Computed maximum atomic spin moment and formation energy for crystals of space group C2/m

For 7 crystals of space group C2/m, the maximum atomic spin moment and formation energy were calculated with PBEsol in VASP and are given below. No calculation is involved in the mean atomic mass. It is fixed by the formula.

| crystal | mean atomic mass (u) | max. spin moment of an atom (μB) | formation energy (eV/atom) |
|---|---|---|---|
| Pr2Ta2O9 | 60.6 | 1.1 | -3.06 |
| Ti4CrMoN6 | 35.3 | 2.0 | -1.46 |
| BiFeO3 | 62.6 | 3.0 | -1.25 |
| MnCr2Se4 | 67.8 | 3.8 | -0.46 |
| Ni3Pt2 | 113.2 | 0.7 | -0.07 |
| Fe2Co4Ni | 58.0 | 2.5 | 0.03 |
| Fe2Co5 | 58.1 | 2.4 | 0.04 |

Fe2Co5 has the highest formation energy in the table (0.04 eV/atom), and Pr2Ta2O9 has the lowest formation energy (-3.06 eV/atom). In this set, knowing the formation energy gives no useful indication of the maximum atomic spin moment.